A table of electron affinity, minimum direct gap and ionisation energy for films with (010) faces

For each of 10 films with (010) faces, the table shows the electron affinity, minimum direct gap and ionisation energy. These are calculated values (rev-vdW-DF2, CP2K). Relaxation of the structures was done separately, with PBEsol.

```
crystal	crystal structure	film	electron affinity (eV)	minimum direct gap (eV)	ionisation energy (eV)
ScAlN2(010)	Cm	15.4 Å	2.274	1.879	4.153
Al2Ga3Sb4As(010)	Cm	8.6 Å	4.048	0.884	4.727
AlGaIn3P5(010)	Imm2	6.0 Å	5.096	0.702	5.402
PdSeS(010)	Pca2_1	5.9 Å	4.543	0.993	5.389
ScInN2(010)	Cm	8.9 Å	3.499	1.221	4.721
GeSnSb2Te3Se2(010)	Cm	11.8 Å	4.079	0.593	4.666
Ga2SeS2(010)	Cc	13.1 Å	4.782	1.368	6.096
Ge5C3(010)	Cm	5.0 Å	4.226	0.674	4.880
GeSnTe2(010)	Cm	8.6 Å	4.037	0.634	4.555
Ge4SnTe5(010)	Cm	6.3 Å	4.290	0.468	4.677
```

On the whole, the ionisation energy and the electron affinity rise together, though not in every case. Al2Ga3Sb4As(010) and Ge4SnTe5(010) run the other way. The ionisation energy of Al2Ga3Sb4As(010), at 4.727 eV, is higher than the 4.677 eV of Ge4SnTe5(010), yet the electron affinity of Al2Ga3Sb4As(010) is smaller, at 4.048 eV against 4.290 eV. AlGaIn3P5(010) has the largest electron affinity in the table, at 5.096 eV. ScAlN2(010) has the smallest electron affinity, at 2.274 eV. Averaged over the 3 crystals that contain gallium, the electron affinity is 4.642 eV. For the others it is 3.850 eV.